# Calculated ionisation energy, electron affinity and band gap of films with (010) faces

The table lists the calculated ionisation energy, electron affinity and band gap of 18 films with (010) faces, obtained with HSE06@PBE in GPAW. The structures had been relaxed with PBEsol before these calculations.

| crystal | crystal structure | film | ionisation energy (eV) | electron affinity (eV) | band gap (eV) |
|---|---|---|---|---|---|
| MgSiN2(010) | Pna2_1 | 12.9 Å | 6.42 | 2.1 | 4.312 |
| Si4GeSn(010) | Imm2 | 4.0 Å, H-capped | 5.16 | 2.9 | 2.287 |
| NaLiS2(010) | C2/m | 9.2 Å | 5.59 | 3.2 | 2.443 |
| AlGaInAs3(010) | Cm | 4.1 Å | 5.70 | 3.4 | 2.303 |
| SiSn(010) | Amm2 | 16.9 Å, H-capped | 4.77 | 3.5 | 1.305 |
| MgCd2Te3(010) | Imm2 | 13.7 Å | 5.95 | 3.6 | 2.349 |
| GaHO2(010) | Pnma | 7.4 Å | 8.03 | 3.7 | 4.300 |
| Al2B3P5(010) | Cm | 3.4 Å | 6.11 | 3.8 | 2.333 |
| Ga3As2P(010) | Imm2 | 11.8 Å | 5.37 | 3.8 | 1.575 |
| Ge5Te3S2(010) | Cm | 8.0 Å | 4.98 | 3.8 | 1.187 |
| Ga2S3(010) | Cc | 12.8 Å | 6.61 | 3.9 | 2.758 |
| Ge4Te2SeS(010) | Cm | 6.0 Å | 5.01 | 4.0 | 1.029 |
| SiGeAs2O(010) | Cc | 12.7 Å | 5.53 | 4.0 | 1.518 |
| SiGeO4(010) | Pc | 21.2 Å | 9.39 | 4.5 | 4.887 |
| HfSiO4(010) | Cmmm | 6.5 Å | 8.63 | 4.6 | 3.997 |
| AlGa3SbAs3(010) | Cm | 6.1 Å | 5.29 | 4.6 | 0.643 |
| Al2Ga3AsP4(010) | Cm | 5.8 Å | 5.88 | 4.8 | 1.065 |
| CsRbSiI5Br(010) | Imm2 | 11.9 Å | 6.12 | 5.0 | 1.127 |

Crystals with a higher ionisation energy tend to have a larger band gap. Compared with Si4GeSn(010), Al2Ga3AsP4(010) has the higher ionisation energy (5.88 eV against 5.16 eV), yet its band gap is smaller, at 1.065 eV against 2.287 eV. Averaged over the 4 crystals that contain oxygen, the ionisation energy is 7.90 eV. The remaining crystals average 5.64 eV.